For this table I ran VASP with PBEsol on 9 crystals that contain antimony and took their density and mean nearest-neighbour distance from the output. The mean atomic mass is not something I calculated. It follows directly from the formula.

```
crystal      structure  density (g/cm³)  mean atomic mass (u)  mean nearest-neighbour distance (Å)
K3SbS4           I-43m             2.70                  45.9                                2.654
Be3Sb2           P-3m1             5.36                  54.1                                2.451
BaSbO3             R-3             6.77                  61.4                                2.191
Ba2BiSbO6       P4/mmm             7.36                  70.1                                2.282
Cu6Sb3As          R-3m             6.97                  82.1                                2.427
Cs2LiSbBr6      P4/mmm             4.22                  87.4                                2.909
Bi2Sb2P3Br3         Cm             5.70                  99.4                                2.596
In3Sb2As        Cmc2_1             5.67                 110.5                                2.701
In4HgSb4Se          Cm             6.05                 122.6                                2.756
```

I get the largest mean nearest-neighbour distance for Cs2LiSbBr6 (2.909 Å) and the smallest mean nearest-neighbour distance for BaSbO3 (2.191 Å). Where the mean nearest-neighbour distance is larger, the density is mostly lower. An exception I noticed is In4HgSb4Se: its mean nearest-neighbour distance of 2.756 Å is above the 2.451 Å of Be3Sb2, but its density, 6.05 g/cm³, is higher than the 5.36 g/cm³ I get for Be3Sb2.